### Calculated density and volume per atom for crystals of space group Pm-3m that contain nitrogen

We look at 8 crystals of space group Pm-3m that contain nitrogen. Their density and volume per atom were calculated with PBE+D3(BJ). The code was CP2K. Note on the mass column: it is taken from the formula, not from the calculations.

| crystal | density (g/cm³) | volume per atom (Å³) | mean atomic mass (u) |
|---|---|---|---|
| Ba3AsN | 5.1 | 32.40 | 100 |
| Zn3SbN | 7.1 | 15.46 | 66 |
| Ca3SbN | 3.8 | 22.42 | 51 |
| Sr3BiN | 5.7 | 28.51 | 97 |
| Ba3PN | 4.8 | 31.79 | 91 |
| Sr3SbN | 4.8 | 27.73 | 80 |
| Ba3BiN | 6.1 | 34.59 | 127 |
| Ba3SbN | 5.4 | 33.88 | 110 |

Sort the crystals by mean atomic mass. The volume per atom then mostly rises along the list. So a higher mean atomic mass tends to go with a larger volume per atom. Zn3SbN and Ca3SbN are one exception. The mean atomic mass of Zn3SbN is higher (66 u against 51 u). But its volume per atom is smaller (15.46 Å³ against 22.42 Å³).

4 crystals here contain barium. Their mean volume per atom is 33.16 Å³. For the others, it is 23.53 Å³. Ba3BiN has the largest volume per atom, at 34.59 Å³. Zn3SbN has the smallest, at 15.46 Å³. The volume per atom rises down the group in Ba3PN 31.79 Å³, Ba3AsN 32.40 Å³, Ba3SbN 33.88 Å³, Ba3BiN 34.59 Å³. There is no step where it falls.